On the elastic constant C13 and maximum zone-centre phonon frequency without LO shift of crystals that contain lead

For 14 crystals that contain lead, elastic constant C13 and maximum zone-centre phonon frequency without LO shift were calculated with PET-OMat-S in UPET and are tabulated below.

```
crystal            C13 (GPa)  max. phonon at Γ, no LO shift (cm⁻¹)
Ti2MnPbO6 (R3)            59                                 760.0
GdAgPb (P6_3/mmc)         42                                 141.8
Si9Pb (R3m)               40                                 489.9
GePb4C3 (P-4m2)           50                                 467.9
Ge3Pb (P3m1)              25                                 246.3
MgPbS2 (P3m1)             28                                 308.1
Sn2PbSe2S (P-3m1)         40                                 183.1
Ge2Pb3C (P3m1)            27                                 415.1
Cu2Pb (I4/mmm)            57                                 175.6
Cu2GePbSe4 (I-4)          43                                 220.3
CaMnPb2 (I4/mmm)          20                                 172.8
Na2Al2SiPb (P4mm)         19                                 309.5
ZrGe5Pb4 (I-4)            36                                 219.5
GdInPb (P6_3/mmc)         23                                 118.8
```

With 760.0 cm⁻¹, Ti2MnPbO6 tops the table in maximum zone-centre phonon frequency without LO shift. At the bottom is GdInPb, with 118.8 cm⁻¹. No clear link between the elastic constant C13 and the maximum zone-centre phonon frequency without LO shift appears here.